# Calculated maximum gap near the Fermi level and maximum atomic spin moment of zirconium-doped crystals

Calculations with r2SCAN, carried out in VASP, yielded the maximum gap near the Fermi level and maximum atomic spin moment of the 7 zirconium-doped crystals shown in the table. Relaxation of the crystal structures had been carried out with PBEsol before these calculations.

| crystal | crystal structure | defect | max. gap near the Fermi level (eV) | max. spin moment of an atom (μB) |
|---|---|---|---|---|
| BaLa2MnS5 | I4/mcm | Zr-doped, cell of 36 atoms | 0.4 | 4.09 |
| Al2O3 | R-3c | Zr-doped, cell of 40 atoms | 5.8 | 0.72 |
| YAlO3 | Imma | Zr-doped, cell of 40 atoms | 4.2 | 0.67 |
| AsI3 | – | Zr-doped, sheet, cell of 32 atoms | 2.0 | 0.56 |
| ScAlO3 | R3 | Zr-doped, cell of 40 atoms | 4.8 | 0.38 |
| Na2TaNbO6 | R3 | Zr-doped, cell of 40 atoms | 4.6 | 0.11 |
| LuH3O3 | P6_3 | Zr-doped, cell of 28 atoms | 3.1 | 0.06 |

Values of maximum gap near the Fermi level extend from 0.4 eV, calculated for Zr-doped BaLa2MnS5, up to 5.8 eV, calculated for Zr-doped Al2O3. Within this set, the maximum atomic spin moment gives no clear indication of the maximum gap near the Fermi level. The mean maximum gap near the Fermi level is 4.9 eV among the 3 crystals that contain aluminium and 2.5 eV among the others.